Below are the densities of states near the Fermi level of 9 crystals of the CsCl type, obtained from PBEsol calculations in FLEUR. Before these calculations, the geometries were relaxed with r2SCAN. The mean atomic mass is not a calculated result but follows directly from the chemical formula.

| crystal | DOS within 0.2 eV of the Fermi level (states/eV per atom) | mean atomic mass (u) |
|---|---|---|
| YP | 0.48 | 59.9 |
| GaNi | 0.43 | 64.2 |
| TiRu | 0.25 | 74.5 |
| YAs | 0.59 | 81.9 |
| YSb | 0.89 | 105.3 |
| AgSn | 0.37 | 113.3 |
| HfMo | 1.79 | 137.2 |
| YBi | 1.10 | 148.9 |
| IrPb | 1.38 | 199.7 |

The lowest density of states near the Fermi level, 0.25 states/eV per atom, belongs to TiRu, and the highest, 1.79 states/eV per atom, to HfMo. Crystals with a higher mean atomic mass tend to have a higher density of states near the Fermi level as well. Compared with YP, TiRu has a higher mean atomic mass (74.5 u against 59.9 u) but a lower density of states near the Fermi level (0.25 states/eV per atom against 0.48 states/eV per atom), contrary to the trend. A further exception is AgSn, which has a higher mean atomic mass than YAs (113.3 u against 81.9 u) but a lower density of states near the Fermi level (0.37 states/eV per atom against 0.59 states/eV per atom). Replacing one element by its heavier group neighbours raises the density of states near the Fermi level at every step: YP 0.48 states/eV per atom, YAs 0.59 states/eV per atom, YSb 0.89 states/eV per atom, YBi 1.10 states/eV per atom.